### Crystals that contain potassium: calculated minimum direct gaps

This table reports calculated minimum direct gaps for 13 crystals that contain potassium. The calculations used RPBE in GPAW 26.7.0. The calculations used structures previously relaxed with PBEsol. The mean atomic mass requires no calculation, since it is fixed by the chemical formula.

| crystal | mean atomic mass (u) | minimum direct gap (eV) |
|---|---|---|
| KLuHf2O6 (Pmm2) | 66.70 | 4.41 |
| KNaTaNbO6 (R3) | 43.19 | 4.25 |
| KLaHf2O6 (Pmm2) | 63.10 | 3.84 |
| KLaZr2O6 (I-42m) | 45.64 | 3.82 |
| K2PtH4 (I4/mmm) | 39.62 | 2.87 |
| KCaZrTaO6 (F-43m) | 44.73 | 2.83 |
| KO (P-62m) | 27.55 | 2.54 |
| KCaZrNbO6 (F-43m) | 35.93 | 2.46 |
| KLaSn2O6 (P4/mmm) | 51.14 | 2.18 |
| KCaZrBiO6 (F-43m) | 47.54 | 1.83 |
| K2TeI3Br3 (R3m) | 91.80 | 1.80 |
| RbKSn2O3 (R-3m) | 58.57 | 1.17 |
| K4ZnAs2 (R-3m) | 53.09 | 1.10 |

Within the present data, the mean atomic mass gives no clear indication of the minimum direct gap. Among the entries, the largest minimum direct gap belongs to KLuHf2O6, at 4.41 eV, and the smallest to K4ZnAs2, at 1.10 eV.